Below are 7 crystals of space group P3m1 that contain selenium with their lattice parameter a and band gap. The values were calculated with SCAN, using GPAW.

| crystal | a (Å) | band gap (eV) |
|---|---|---|
| Zn2Be2SeS3 | 3.6700 | 2.72 |
| Ca2Zn2SeS3 | 4.1154 | 2.03 |
| Zn2Cd2SeS3 | 4.0038 | 1.58 |
| ZnCdSe2 | 4.1344 | 1.16 |
| Zn2TeSe | 4.1365 | 0.95 |
| Cd2TeSe | 4.4606 | 0.56 |
| Hg2TeSe | 4.4711 | 0.00 |

Hg2TeSe has the largest lattice parameter a in the table (4.4711 Å). The smallest lattice parameter a belongs to Zn2Be2SeS3 (3.6700 Å). On the whole, the band gap is smaller where the lattice parameter a is larger.

An exception is Ca2Zn2SeS3: its lattice parameter a is larger than that of Zn2Cd2SeS3 (4.1154 Å against 4.0038 Å), yet its band gap is larger (2.03 eV against 1.58 eV). Averaged over the 3 crystals that contain tellurium, the lattice parameter a is 4.3561 Å, against 3.9809 Å for the rest.